Calculated formation energy, mean nearest-neighbour distance, band gap and effective hole mass for a set of crystals of space group Amm2

The following table reports calculated values of the formation energy, mean nearest-neighbour distance, band gap and effective hole mass for 10 crystals of space group Amm2, obtained at the r2SCAN level in VASP 6.6.1.

| crystal | formation energy (eV/atom) | mean nearest-neighbour distance (Å) | band gap (eV) | hole mass (mₑ) |
|---|---|---|---|---|
| Si22SnC | 0.0793 | 2.2601 | 0.530 | 0.25 |
| Ca8Bi3AsO2 | -1.7890 | 2.6722 | 1.345 | 0.26 |
| ScTaSn2O6 | -2.5380 | 1.9935 | 2.703 | 0.60 |
| AlGaB2N4 | -0.9155 | 1.6958 | 3.666 | 0.62 |
| GeP2H5CI3 | 0.0531 | 1.7841 | 1.073 | 0.82 |
| ZrTiAl4O10 | -3.3838 | 1.8664 | 3.616 | 1.12 |
| HfSi3C4 | -0.1659 | 1.9192 | 1.276 | 1.43 |
| Sr2NbBiO6 | -2.6093 | 2.0297 | 3.649 | 1.51 |
| CsLuTi2O6 | -3.1419 | 2.0033 | 2.845 | 1.60 |
| KYZr2O6 | -3.4617 | 2.1447 | 4.201 | 1.65 |

Of the crystals in the table, KYZr2O6 has the largest band gap, at 4.201 eV, while Si22SnC has the smallest, at 0.530 eV. Taken together, the entries show the formation energy falling as the band gap grows in most cases, so that a larger band gap mostly goes with a lower formation energy.

One pair that goes against it is AlGaB2N4 and CsLuTi2O6. Although AlGaB2N4 has the larger band gap, 3.666 eV compared with 2.845 eV, its formation energy of -0.9155 eV/atom is higher than the -3.1419 eV/atom of CsLuTi2O6. Those 3 crystals in the table that contain carbon show a mean band gap of 0.960 eV, the rest one of 3.146 eV. A similar band gap does not guarantee a similar formation energy: AlGaB2N4 and Sr2NbBiO6, with 3.666 eV and 3.649 eV, have formation energies of -0.9155 eV/atom and -2.6093 eV/atom.